The table lists the mean nearest-neighbour distance and minimum direct gap of 10 films that contain nitrogen, calculated with PBEsol in Quantum ESPRESSO 7.5.

```
crystal          crystal structure                     film  mean nearest-neighbour distance (Å)  minimum direct gap (eV)
AlGaB2N4(11-20)               P3m1                    5.7 Å                                1.551                    2.082
Li4NF(001)                  I4_1/a                    4.9 Å                                1.884                    0.831
AlGa2N3(010)                  Imm2                   14.2 Å                                1.892                    2.216
SrSiN2(010)                 P2_1/c                   10.9 Å                                1.907                    2.179
GaN(110)                         –  11 Å, Ga at the surface                                1.913                    1.594
InAlN2(11-20)                    –   8 Å, In at the surface                                1.918                    1.020
ScGaN2(010)                 Pmc2_1                   17.8 Å                                1.976                    1.909
YAl2InN4(11-20)                R3m                    7.8 Å                                2.043                    0.823
Hf2AgN3(11-20)                R-3m                    4.9 Å                                2.060                    0.378
YSc4N5(110)                   I4/m                   10.2 Å                                2.111                    0.511
```

Where the minimum direct gap is larger, the mean nearest-neighbour distance is mostly smaller. An exception is ScGaN2(010): its minimum direct gap is larger than that of Li4NF(001) (1.909 eV against 0.831 eV), yet its mean nearest-neighbour distance is larger (1.976 Å against 1.884 Å).

No crystal in the table exceeds the minimum direct gap of AlGa2N3(010) (2.216 eV), and none falls below that of Hf2AgN3(11-20) (0.378 eV). Averaged over the 4 crystals that contain gallium, the minimum direct gap is 1.950 eV, against 0.957 eV for the rest.